Defect formation energy, maximum shift of a host atom and outward shift of the neighbours in point defects in crystals that contain antimony

Below are defect formation energy, maximum shift of a host atom and outward shift of the neighbours for 10 point defects in crystals that contain antimony. All values come from PET-OMAD-S+D3(BJ) calculations run in UPET 0.3.1.

| crystal | crystal structure | defect | defect formation energy (eV) | max. shift of a host atom (Å) | mean outward shift of neighbours (Å) |
|---|---|---|---|---|---|
| GaIn3Sb4 | Amm2 | Sb vacancy (next to 2 Ga and 2 In), cell of 31 atoms | 2.483 | 0.7 | -0.11 |
| AlGaInSb3 | P3m1 | In vacancy, cell of 23 atoms | 1.751 | 0.6 | -0.55 |
| In3SbP2 | I-4m2 | Sb-on-P antisite, cell of 30 atoms | 0.368 | 0.3 | 0.21 |
| Sb2As2Te3Se3 | R3m | Te vacancy (site 2 of 3), cell of 29 atoms | 1.265 | 0.2 | -0.20 |
| GaSb | wurtzite | Ga-on-Sb antisite, cell of 36 atoms | 1.333 | 0.2 | -0.19 |
| BiSb3Te6 | R3m | Te vacancy (site 4 of 6), cell of 29 atoms | 1.469 | 0.2 | -0.17 |
| GaB3SbAs3 | Pmm2 | B vacancy (site 2 of 3), cell of 31 atoms | 0.551 | 0.2 | -0.12 |
| InSbTe2Se | – | Te-on-Se antisite, sheet, cell of 35 atoms | 0.420 | 0.2 | 0.10 |
| Sb2Se3 | R-3m | Sb-on-Se antisite (6-fold site), cell of 35 atoms | 0.649 | 0.1 | 0.02 |
| Al3Ga2Sb5 | R3m | Ga-on-Al antisite (site 1 of 3), cell of 30 atoms | -0.065 | 0.0 | -0.01 |

In general, the outward shift of the neighbours decreases as the defect formation energy increases, though not in every case. The Sb vacancy in GaIn3Sb4 and the Te vacancy in Sb2As2Te3Se3 go against this. The Sb vacancy in GaIn3Sb4 has the higher defect formation energy (2.483 eV against 1.265 eV), yet its outward shift of the neighbours, -0.11 Å, is larger than that of the Te vacancy in Sb2As2Te3Se3, -0.20 Å. The highest defect formation energy belongs to the Sb vacancy in GaIn3Sb4 with 2.483 eV, the lowest defect formation energy to the Ga-on-Al antisite in Al3Ga2Sb5 with -0.065 eV.

Each defect is neutral. Its energy assumes that atoms are exchanged with the pure elements.